**Progress table: bulk modulus and transverse speed of sound of crystals that contain cadmium**

I have now computed bulk modulus and transverse speed of sound for 14 crystals that contain cadmium with PBEsol, running VASP 6.6.1, and the results are collected in the following table.

| crystal | structure | bulk modulus (GPa) | transverse speed of sound (km/s) |
|---|---|---|---|
| HgCdTe2 | P3m1 | 41.42 | 1.40 |
| Cs2CdPbBr6 | P4/mmm | 24.00 | 1.44 |
| Cd2HgSe3 | P3m1 | 52.03 | 1.51 |
| GaInCdTe4 | P222 | 30.78 | 1.60 |
| AlCd2CuTe4 | I-42m | 48.43 | 1.81 |
| CdSnSe2 | R-3m | 62.87 | 1.92 |
| Cd3SnSe4 | P4/mmm | 66.64 | 2.05 |
| CdCu2SiSe4 | I-42m | 69.74 | 2.14 |
| MgZn2Cd3S6 | P3m1 | 64.99 | 2.22 |
| Mg3CdSeS3 | Pmm2 | 56.12 | 2.35 |
| MgCdO2 | P-4m2 | 112.36 | 2.39 |
| ScCd | CsCl type | 76.54 | 2.43 |
| LiCdP | half-Heusler | 60.33 | 2.95 |
| Be4CdSe4S | Imm2 | 75.50 | 3.04 |

On the whole, a higher transverse speed of sound is mostly found in the crystals whose bulk modulus is higher. The trend does not hold for CdCu2SiSe4 and LiCdP. Although the bulk modulus of CdCu2SiSe4 is higher (69.74 GPa compared with 60.33 GPa), its transverse speed of sound of 2.14 km/s is lower than the 2.95 km/s of LiCdP.